**Maximum shift of a host atom, defect formation energy, outward shift of the neighbours and maximum gap near the Fermi level of boron vacancies**

Below are the maximum shift of a host atom, defect formation energy, outward shift of the neighbours and maximum gap near the Fermi level for 9 boron vacancies. All values were calculated with r2SCAN using the unnamed plane-wave code.

| crystal | crystal structure | defect | max. shift of a host atom (Å) | defect formation energy (eV) | mean outward shift of neighbours (Å) | max. gap near the Fermi level (eV) |
|---|---|---|---|---|---|---|
| GaBO3 | R-3c | B vacancy, cell of 39 atoms | 0.04 | 11.06 | 0.038 | 3.311 |
| InBO3 | R-3c | B vacancy, cell of 39 atoms | 0.05 | 11.23 | −0.045 | 1.730 |
| RbBe2BO3F2 | R32 | B vacancy, cell of 35 atoms | 0.09 | 12.20 | 0.089 | 4.745 |
| BN | wurtzite | B vacancy, cell of 47 atoms | 0.14 | 7.95 | 0.138 | 4.649 |
| BPO4 | I-4 | B vacancy, cell of 47 atoms | 0.21 | 11.92 | 0.131 | 6.467 |
| B4C | R-3m | B vacancy (next to 5 B and 1 C), cell of 59 atoms | 0.25 | 4.48 | 0.075 | 0.409 |
| Mg3BN3 | P4/mmm | B vacancy, cell of 55 atoms | 0.30 | 5.32 | 0.295 | 0.720 |
| Al3BN4 | Cmc2_1 | B vacancy, cell of 31 atoms | 0.36 | 7.50 | 0.296 | 2.600 |
| NaMgBO3 | C2/c | B vacancy, cell of 35 atoms | 0.52 | 10.56 | −0.053 | 3.325 |

A higher defect formation energy mostly goes with a larger maximum gap near the Fermi level in this table. The B vacancy in InBO3 goes against this tendency. Its defect formation energy is higher than that of the B vacancy in BN (11.23 eV against 7.95 eV), yet its maximum gap near the Fermi level, 1.730 eV, is smaller than the 4.649 eV of the B vacancy in BN. Averaged over the 5 crystals that contain oxygen, the maximum gap near the Fermi level is 3.916 eV, compared with 2.095 eV for the rest.